**A table of crystals that contain selenium: minimum direct gap, elastic constant C12 and Debye temperature**

Using LDA in CP2K, we calculated the minimum direct gap, elastic constant C12 and Debye temperature of 10 crystals that contain selenium, and the results are collected in the table below. Unlike the other columns, the mean atomic mass was not calculated but simply read off the chemical formula.

| crystal | structure | minimum direct gap (eV) | mean atomic mass (u) | C12 (GPa) | elastic Debye temperature (K) |
|---|---|---|---|---|---|
| CaSe | rock salt | 2.797 | 59.5 | 19.6 | 352.63 |
| SiSe2 | P3_221 | 1.495 | 62.0 | 29.1 | 193.19 |
| ZnSe | zinc blende | 1.213 | 72.2 | 58.5 | 284.24 |
| Zn2TeSe | I-42d | 1.202 | 84.3 | 50.2 | 256.34 |
| Zn2TeSe | P-4m2 | 0.914 | 84.3 | 29.7 | 255.10 |
| Zn3HgSe2S2 | P3m1 | 0.645 | 77.3 | 55.8 | 256.23 |
| ZnCd2Se3 | P3m1 | 0.460 | 87.9 | 44.5 | 210.47 |
| Zn4TeSe3 | P3m1 | 0.451 | 78.3 | 49.3 | 265.40 |
| CdSe | wurtzite | 0.425 | 95.7 | 47.5 | 185.45 |
| CdSe | zinc blende | 0.373 | 95.7 | 49.7 | 187.76 |

CaSe has the highest Debye temperature in the table, 352.63 K, and CdSe (wurtzite) the lowest Debye temperature, 185.45 K. Where the mean atomic mass is higher, the Debye temperature is usually lower. The trend is not without exceptions. The mean atomic mass of Zn2TeSe (I-42d) is higher than that of SiSe2, 84.3 u compared with 62.0 u, but the Debye temperature of Zn2TeSe (I-42d) is higher: 256.34 K against 193.19 K. A mean Debye temperature of 194.56 K for the 3 crystals that contain cadmium compares with 266.16 K for all the others.